Antimony-doped crystals: density of states near the Fermi level, distance to the site's neighbours and maximum atomic spin moment

Set: 6 antimony-doped crystals. Quantities: density of states near the Fermi level, distance to the site's neighbours and maximum atomic spin moment. Source: r2SCAN+rVV10 calculations in the unnamed plane-wave code.

| crystal | crystal structure | defect | DOS within 0.4 eV of the Fermi level (states/eV per atom) | mean distance to neighbours (Å) | max. spin moment of an atom (μB) |
|---|---|---|---|---|---|
| VWTe2Se2 | P-6m2 | Sb-doped, cell of 24 atoms | 0.3 | 2.747 | 1.11 |
| MnCo2Si | Heusler | Sb-doped, cell of 32 atoms | 0.3 | 2.507 | 3.25 |
| FeCo2Ge | Heusler | Sb-doped, cell of 32 atoms | 0.3 | 2.534 | 3.17 |
| MnAlGe | P4/nmm | Sb-doped, cell of 24 atoms | 0.3 | 2.747 | 2.94 |
| FeGe2 | I4/mcm | Sb-doped, cell of 24 atoms | 0.4 | 2.964 | 2.01 |
| Fe3Ge | Fm-3m | Sb-doped, cell of 32 atoms | 0.8 | 2.568 | 2.74 |

A larger maximum atomic spin moment usually goes with a smaller distance to the site's neighbours in this table. The trend fails for Sb-doped MnAlGe against Sb-doped Fe3Ge. Maximum atomic spin moment: 2.94 μB and 2.74 μB. Distance to the site's neighbours: 2.747 Å and 2.568 Å. The distance to the site's neighbours of Sb-doped MnAlGe is larger despite the larger maximum atomic spin moment. Top of the range in maximum atomic spin moment: Sb-doped MnCo2Si, 3.25 μB. Bottom: Sb-doped VWTe2Se2, 1.11 μB.